The table lists the minimum direct gap and electron affinity of 15 films that contain aluminium, calculated with PBE+D3 in GPAW 26.7.0. Prior to these calculations, all structures were relaxed using PBEsol.

\begin{tabular}{lrrrr}
\hline
crystal & crystal structure & film & minimum direct gap (eV) & electron affinity (eV) \\
\hline
KAlTe2(101) & I4/mcm & 5.3 Å & 2.39 & 2.255 \\
AlHO2(010) & Pnma & 7.1 Å & 3.97 & 2.540 \\
AlN(10-10) & wurtzite & 13.5 Å & 2.87 & 2.862 \\
SrAl2Si2(11-20) & P-3m1 & 8.4 Å & 0.81 & 3.209 \\
Li2AlGaO4(010) & C2/m & 4.3 Å & 2.02 & 3.236 \\
GaAlN2(100) & Pmn2\_1 & 9.4 Å & 2.49 & 3.379 \\
AlGa2SbP2(11-20) & P3m1 & 4.0 Å & 1.86 & 3.459 \\
AlGa2P3(11-20) & P3m1 & 3.9 Å & 2.23 & 3.600 \\
AlP(11-20) & wurtzite & 11.6 Å & 1.87 & 3.796 \\
AlGaPN(010) & Cm & 8.7 Å & 0.89 & 3.917 \\
AlGa2As2P(100) & I-4m2 & 7.9 Å & 1.54 & 4.120 \\
Al3Ga2As3P2(010) & Cm & 7.9 Å & 1.45 & 4.205 \\
Al2GaP3(010) & – & 12 Å, P at the surface & 1.79 & 4.310 \\
AlAs(110) & zinc blende & 14.1 Å & 1.38 & 4.511 \\
Al3Cu2AgO6(100) & C2/m & 6.5 Å & 0.24 & 5.194 \\
\hline
\end{tabular}

Electron affinity and minimum direct gap broadly run against each other in this set, with a larger electron affinity usually matched by a smaller minimum direct gap. The tendency does not hold for AlP(11-20) and SrAl2Si2(11-20). Although AlP(11-20) has a larger electron affinity (3.796 eV, against 3.209 eV for SrAl2Si2(11-20)), its minimum direct gap of 1.87 eV is larger than the 0.81 eV of SrAl2Si2(11-20). Among the crystals listed, AlHO2(010) has the largest minimum direct gap (3.97 eV) and Al3Cu2AgO6(100) the smallest (0.24 eV).